**Computed volume per atom and formation energy for crystals of three elements**

For 11 crystals of three elements, volume per atom and formation energy were calculated with PBEsol, using VASP. The results are tabulated below.

| crystal | structure | volume per atom (Å³) | formation energy (eV/atom) |
|---|---|---|---|
| CeYO3 | P3m1 | 14.1 | −3.469 |
| ZrSi3O8 | C2/m | 9.0 | −2.853 |
| Sc4InN5 | R-3m | 11.5 | −1.624 |
| Al2GaP3 | Cm | 20.4 | −0.515 |
| TaMo2B6 | R-3m | 8.8 | −0.474 |
| CaCuPt4 | Cmmm | 17.1 | −0.453 |
| ScZrAl | P3m1 | 20.3 | −0.337 |
| CaMgSi | P-6m2 | 22.8 | −0.260 |
| Ti2AlSn | P6_3/mmc | 18.0 | −0.206 |
| In3AuP4 | Pmmm | 20.3 | 0.216 |
| HfSiGe2 | R3m | 24.1 | 0.338 |

The largest volume per atom in the table belongs to HfSiGe2 (24.1 Å³), the smallest to TaMo2B6 (8.8 Å³). The table shows a tendency for formation energy to follow volume per atom. Crystals with a larger volume per atom mostly have a higher formation energy. CeYO3 and TaMo2B6 go against this tendency. CeYO3 has the larger volume per atom (14.1 Å³ against 8.8 Å³), yet its formation energy is lower: −3.469 eV/atom against −0.474 eV/atom.